**Sheets that contain sulfur: interlayer binding energy, mean nearest-neighbour distance and layer spacing**

We calculate the interlayer binding energy, mean nearest-neighbour distance and layer spacing of 13 sheets that contain sulfur with PET-OMat-S+D3(BJ), using UPET, and collect the results in the table below.

```
crystal	form	binding energy of the two layers (J/m²)	mean nearest-neighbour distance (Å)	layer spacing (Å)
PtS2	turned 180°, S over a deeper S	0.47	2.39	5.08
MoS2	parallel, S over a hollow	0.47	2.40	6.11
WS2	turned 180°, S over a hollow	0.49	2.41	6.15
PtSeS	turned 180°, Se over Se	0.53	2.44	5.14
GaInS2	parallel, S over In	0.29	2.45	7.88
WSeS	parallel, Se over a hollow	0.53	2.45	6.28
GeSeS	parallel, S over Se	0.21	2.48	6.54
GaInSeS	parallel, Se over S	0.19	2.51	8.67
WTeS	parallel, S over W	0.59	2.52	6.43
InS	turned 180°, S over In	0.29	2.54	8.07
In2SeS	turned 180°, Se over S	0.19	2.60	8.91
GaInTeS	parallel, S over Ga	0.31	2.60	8.10
Bi2Se2S	parallel, Se over Se	0.18	2.87	10.39
```

WTeS has the highest interlayer binding energy in the table (0.59 J/m²), and Bi2Se2S has the lowest interlayer binding energy (0.18 J/m²). Crystals with a larger layer spacing tend to have a lower interlayer binding energy, although the trend is not strict. WTeS departs from this trend: its layer spacing is larger than that of PtS2 (6.43 Å against 5.08 Å), yet its interlayer binding energy is higher (0.59 J/m² against 0.47 J/m²). The mean interlayer binding energy is 0.54 J/m² among the 3 crystals that contain tungsten and 0.31 J/m² among the others.